Results for crystals that contain niobium: mean nearest-neighbour distance and formation energy

Calculations were carried out with SevenNet 0.13.0 at the SevenNet-0 level for 11 crystals that contain niobium. The mean nearest-neighbour distance and formation energy obtained are listed below. The mean atomic mass was determined from the formula of each crystal, not from the calculations.

```
crystal,mean nearest-neighbour distance (Å),formation energy (eV/atom),mean atomic mass (u)
Ta3NbO10 (Pmm2),1.9507,-2.7705,56.84
SrCaNbSnO6 (P4mm),2.1513,-2.4503,43.53
ScNbPb2O6 (P4/mmm),2.1713,-2.2466,64.83
HfNbSnPbO6 (F-43m),2.2207,-2.2068,69.33
Nb4N3 (I4/mmm),2.1935,-0.9388,59.09
Zr2TiNbSi4 (Pm),2.5520,-0.8284,54.45
TiNbAl2Ru4 (P4/mmm),2.6417,-0.7131,74.88
TiNbSi4 (F222),2.5675,-0.5888,42.19
NbAl2Ru (I-4m2),2.7566,-0.4785,61.98
Nb2PbS (Imm2),2.5715,-0.3006,106.27
Nb6AlSb (Pm-3),2.6635,-0.2345,88.27
```

The formation energy and the mean nearest-neighbour distance are found to rise together in most cases. Nb4N3 goes against this: its formation energy is higher than that of HfNbSnPbO6 (-0.9388 eV/atom against -2.2068 eV/atom), yet its mean nearest-neighbour distance is smaller (2.1935 Å against 2.2207 Å).